# Crystals of space group C2/m: maximum atomic spin moment, density and volume per atom

The table lists maximum atomic spin moment, density and volume per atom for 6 crystals of space group C2/m. All values were calculated with PBEsol in GPAW.

```
crystal   max. spin moment of an atom (μB)  density (g/cm³)  volume per atom (Å³)
Al6WMo                                 0.4              6.1                 14.94
Mn2Au5                                 3.8             15.8                 16.39
FeCo2Se4                               1.0              7.5                 15.39
Ni3Cu4                                 0.1              9.3                 10.93
FeCo4                                  2.5              9.1                 10.68
MnAu                                   3.5             13.4                 15.61
```

At 16.39 Å³, the volume per atom of Mn2Au5 is the largest in the table. The smallest is that of FeCo4, at 10.68 Å³. A tendency is seen: as the maximum atomic spin moment rises, the volume per atom mostly rises with it. The trend is not followed by FeCo4 and Al6WMo. The maximum atomic spin moment of FeCo4 is larger (2.5 μB, against 0.4 μB for Al6WMo), while the volume per atom of FeCo4, at 10.68 Å³, is smaller than the 14.94 Å³ of Al6WMo.